This table gives the maximum zone-centre phonon frequency without LO shift, minimum optical phonon frequency and mean nearest-neighbour distance of 10 crystals of space group I-4m2. The figures were calculated, using r2SCAN within VASP 6.6.1.

| crystal | max. phonon at Γ, no LO shift (cm⁻¹) | min. optical phonon at Γ (cm⁻¹) | mean nearest-neighbour distance (Å) |
|---|---|---|---|
| AlGa2As3 | 381.6 | 74.19 | 2.4552 |
| Al2GaSb3 | 340.3 | 63.08 | 2.6695 |
| Si2Pb | 420.3 | 43.63 | 2.5329 |
| In3Sb2P | 276.5 | 39.88 | 2.7182 |
| Ga2InSbAs2 | 242.4 | 58.61 | 2.5471 |
| Al2InP3 | 439.6 | 90.96 | 2.4041 |
| Ga2InN3 | 660.7 | 126.54 | 1.9956 |
| Cd3Se2S | 258.3 | 40.16 | 2.6073 |
| Ga3Sb2P | 323.1 | 54.54 | 2.5319 |
| In3As2N | 391.5 | 45.32 | 2.4384 |

The largest mean nearest-neighbour distance in the table belongs to In3Sb2P, at 2.7182 Å, and the smallest to Ga2InN3, at 1.9956 Å. The mean nearest-neighbour distance and the maximum zone-centre phonon frequency without LO shift tend to move in opposite directions: a larger mean nearest-neighbour distance mostly goes with a lower maximum zone-centre phonon frequency without LO shift. Compare Al2GaSb3 with Ga2InSbAs2. The mean nearest-neighbour distance is 2.6695 Å for Al2GaSb3 and 2.5471 Å for Ga2InSbAs2, so Al2GaSb3 has the larger mean nearest-neighbour distance, but its maximum zone-centre phonon frequency without LO shift is higher: 340.3 cm⁻¹ against 242.4 cm⁻¹. Another counter-example is given by Si2Pb and AlGa2As3. Although Si2Pb has a larger mean nearest-neighbour distance (2.5329 Å, against 2.4552 Å for AlGa2As3), its maximum zone-centre phonon frequency without LO shift of 420.3 cm⁻¹ is higher than the 381.6 cm⁻¹ found for AlGa2As3. The mean nearest-neighbour distance hardly separates Si2Pb (2.5329 Å) from Ga2InSbAs2 (2.5471 Å). The maximum zone-centre phonon frequency without LO shift, by contrast, does: 420.3 cm⁻¹ against 242.4 cm⁻¹.